The table lists the work function, density of states near the Fermi level and surface energy of 9 films with (100) faces, calculated with PBE in Quantum ESPRESSO.

| crystal | crystal structure | film | work function (eV) | DOS within 0.2 eV of the Fermi level (states/eV per atom) | surface energy (J/m²) |
|---|---|---|---|---|---|
| Ir2B3(100) | C2/m | 20.9 Å | 5.32 | 0.28 | 1.28 |
| WP2(100) | C2/m | 14.9 Å | 4.65 | 0.44 | 1.52 |
| Zr3Ta2C5(100) | R-3m | 11.2 Å | 4.60 | 0.47 | 4.02 |
| Al2CoNi(100) | P2_1 | 9.2 Å | 4.54 | 0.64 | 1.79 |
| Ti2SiC(100) | P2_1/m | 4.7 Å | 4.35 | 0.54 | 1.32 |
| FeCoNi(100) | Imm2 | 6.2 Å | 4.31 | 1.18 | 2.32 |
| ZrTiSi2Ge2(100) | C2 | 8.8 Å | 4.06 | 0.51 | 1.42 |
| SnBi(100) | I-4m2 | 18.6 Å | 3.98 | 0.51 | 0.24 |
| TiNi(100) | Cmcm | 11.2 Å | 3.18 | 0.96 | 2.08 |

- The density of states near the Fermi level is highest for FeCoNi(100), with 1.18 states/eV per atom, and lowest for Ir2B3(100), with 0.28 states/eV per atom.
- Crystals with a higher density of states near the Fermi level generally have a smaller work function.
- Take Al2CoNi(100) and ZrTiSi2Ge2(100). The density of states near the Fermi level of Al2CoNi(100) is higher, 0.64 states/eV per atom against 0.51 states/eV per atom, but its work function, 4.54 eV, is larger than that of ZrTiSi2Ge2(100), 4.06 eV.
- The 3 crystals that contain nickel have a mean density of states near the Fermi level of 0.93 states/eV per atom. For the others, the mean is 0.46 states/eV per atom.